This table gives calculated elastic constant C11, bulk modulus, transverse speed of sound and shear modulus for 16 crystals that contain manganese. The calculations used PBEsol and were run in VASP 6.6.1.

| crystal | C11 (GPa) | bulk modulus (GPa) | transverse speed of sound (km/s) | shear modulus (GPa) |
|---|---|---|---|---|
| MnCo3 (Cu3Au type) | 327.6 | 185.7 | 4.2 | 164.9 |
| La2MnCdO6 (R-3) | 237.7 | 145.1 | 2.3 | 36.6 |
| MnO2 (Fd-3m) | 175.2 | 110.6 | 3.9 | 69.5 |
| MnAl2Mo3 (P4mm) | 340.0 | 202.2 | 3.6 | 98.9 |
| LuMnRh2 (Heusler) | 231.4 | 160.0 | 2.2 | 58.3 |
| Mn3Pd (Cu3Au type) | 419.7 | 272.0 | 4.1 | 167.4 |
| MnIrSb (half-Heusler) | 208.2 | 158.4 | 2.0 | 45.0 |
| NbMnC2 (P6_3/mmc) | 453.0 | 325.7 | 4.8 | 170.7 |
| MnZn3 (Cu3Au type) | 154.9 | 103.1 | 2.7 | 60.2 |
| Ba2MnTeO6 (Fm-3m) | 147.7 | 133.2 | 2.4 | 38.1 |
| MnRu2Sn (Heusler) | 311.6 | 223.5 | 3.0 | 98.3 |
| MnPtSb (half-Heusler) | 159.8 | 131.4 | 1.7 | 32.0 |
| MnCr3AlGa (P4mm) | 367.6 | 205.5 | 4.1 | 118.0 |
| Mn2CoAu (P4/mmm) | 224.4 | 165.0 | 2.3 | 61.8 |
| Ti2MnCo (P4/mmm) | 362.6 | 199.5 | 3.4 | 82.1 |
| MnFeNiPt (P4mm) | 348.0 | 197.2 | 2.8 | 91.7 |

There is a clear tendency here. Where the shear modulus is higher, the transverse speed of sound is usually higher too. MnRu2Sn and MnO2 are an exception. MnRu2Sn has a higher shear modulus than MnO2 (98.3 GPa and 69.5 GPa), but a lower transverse speed of sound (3.0 km/s and 3.9 km/s).